**Crystals that contain sulfur: computed band gaps**

The table summarizes the band gaps computed for 8 crystals that contain sulfur, using the evGW0@PBEsol method as implemented in VASP. The geometries used here were obtained from an earlier relaxation with r2SCAN. The mean atomic mass column is determined by the formula of each crystal, not by the calculations.

\begin{tabular}{lrrr}
\hline
crystal & structure & band gap (eV) & mean atomic mass (u) \\
\hline
ZnCd3S4 & I-42m & 2.29 & 66.4 \\
TiSnS4 & I-4 & 2.68 & 49.1 \\
ZrSnS4 & I-4 & 2.97 & 56.4 \\
BaWS4 & I4\_1/a & 3.02 & 74.9 \\
HfSnS4 & I-4 & 3.08 & 70.9 \\
Ga2TeS2 & I4\_1md & 3.45 & 66.2 \\
AlGa3Te2S4 & Cm & 3.46 & 62.0 \\
Mg2SeS & I-42d & 4.57 & 39.9 \\
\hline
\end{tabular}

The band gap and the mean atomic mass of the listed crystals do not appear to be correlated in any clear way. The band gap increases monotonically in the series TiSnS4 2.68 eV, ZrSnS4 2.97 eV, HfSnS4 3.08 eV, which differs only in one element taken from successive periods of the same group. ZrSnS4 and BaWS4 have nearly the same band gap (2.97 eV and 3.02 eV) but clearly different mean atomic masses (56.4 u and 74.9 u). The upper end of the band gap range is occupied by Mg2SeS (4.57 eV) and the lower end by ZnCd3S4 (2.29 eV).